### A table of crystals of space group P6_3/mmc with their mean nearest-neighbour distance and minimum direct gap

Let us work through a set of 9 crystals of space group P6_3/mmc. Their mean nearest-neighbour distance and minimum direct gap were calculated with SIESTA at the WC level and are listed below. Unlike the other columns, the mean atomic mass was not calculated with the method above but worked out from the formula.

```
crystal  mean nearest-neighbour distance (Å)  mean atomic mass (u)  minimum direct gap (eV)
Na3P                                   2.884                 24.99                     0.46
NaNbSe2                                2.705                 68.46                     1.22
NaNbS2                                 2.575                 45.00                     1.39
NaNbO2                                 2.202                 36.97                     1.74
CuScO2                                 1.899                 35.12                     2.44
MgO                                    2.031                 20.15                     3.14
Li2S                                   2.489                 15.31                     3.32
TiO2                                   1.807                 26.62                     3.32
SiO2                                   1.618                 20.03                     5.90
```

The largest mean nearest-neighbour distance in the table belongs to Na3P (2.884 Å). The smallest belongs to SiO2 (1.618 Å). Comparing the columns, crystals with a larger mean nearest-neighbour distance mostly have a smaller minimum direct gap. Compare Li2S and CuScO2. Li2S has the larger mean nearest-neighbour distance, 2.489 Å against 1.899 Å. But its minimum direct gap, 3.32 eV, is larger than the 2.44 eV of CuScO2. Going down the group in the series NaNbO2 2.202 Å, NaNbS2 2.575 Å, NaNbSe2 2.705 Å, the mean nearest-neighbour distance grows steadily from one crystal to the next.